For this exercise we take 6 crystals of space group C2/m that contain chlorine and tabulate their lattice parameter c, mean nearest-neighbour distance and formation energy. Every value was calculated with r2SCAN+D3(BJ)-ATM, using the unnamed code.

\begin{tabular}{lrrr}
\hline
crystal & c (Å) & mean nearest-neighbour distance (Å) & formation energy (eV/atom) \\
\hline
Ti3Br2Cl4F6 & 5.484 & 2.075 & -2.66 \\
Ti3Br4Cl2F6 & 5.486 & 2.097 & -2.61 \\
CuAsCl4 & 6.514 & 2.482 & -0.64 \\
CuSbCl4 & 6.636 & 2.583 & -0.78 \\
CuBiCl4 & 6.692 & 2.621 & -0.91 \\
NbCl4 & 8.241 & 2.377 & -1.60 \\
\hline
\end{tabular}

The mean nearest-neighbour distance and the formation energy broadly rise together: the crystals with a larger mean nearest-neighbour distance are, for the most part, those with a higher formation energy. Compare CuBiCl4 with CuAsCl4: CuBiCl4 has the larger mean nearest-neighbour distance, 2.621 Å as against 2.482 Å, and yet its formation energy (-0.91 eV/atom) is lower than that of CuAsCl4 (-0.64 eV/atom).

Consider the crystals that differ only in one element taken from the same group: CuAsCl4 2.482 Å, CuSbCl4 2.583 Å, CuBiCl4 2.621 Å. The mean nearest-neighbour distance rises at each step down the group. No crystal in the table exceeds the mean nearest-neighbour distance of CuBiCl4, which is 2.621 Å, and none falls below that of Ti3Br2Cl4F6, which is 2.075 Å.